The table below lists the defect formation energy and gap between filled and empty levels of 7 nitrogen interstitials, calculated at the PBEsol level with the unnamed plane-wave code.

```
crystal,crystal structure,defect,defect formation energy (eV),gap between filled and empty levels (eV)
Co2SiGe,P2_1,"N interstitial, cell of 33 atoms",2.29,0.000
SiGe5N8,I-4,"N interstitial, cell of 29 atoms",3.77,0.122
Sc2GaIn2N5,Cm,"N interstitial, cell of 31 atoms",2.68,0.222
ScAlN2,P3m1,"N interstitial, cell of 37 atoms",2.45,0.280
Si5GeN8,R-3m,"N interstitial, cell of 29 atoms",5.32,0.409
HC2N3,Cmc2_1,"N interstitial, cell of 49 atoms",6.89,0.541
Si3N4,I-43d,"N interstitial, cell of 57 atoms",4.50,0.654
```

The highest defect formation energy in the table is found for the N interstitial in HC2N3, at 6.89 eV, and the lowest for the N interstitial in Co2SiGe, at 2.29 eV. A larger gap between filled and empty levels is mostly found in crystals whose defect formation energy is also higher. This trend does not hold for every pair, however. Of the N interstitial in SiGe5N8 and the N interstitial in ScAlN2, the N interstitial in SiGe5N8 has the higher defect formation energy (3.77 eV against 2.45 eV), yet its gap between filled and empty levels (0.122 eV) is smaller than that of the N interstitial in ScAlN2 (0.280 eV).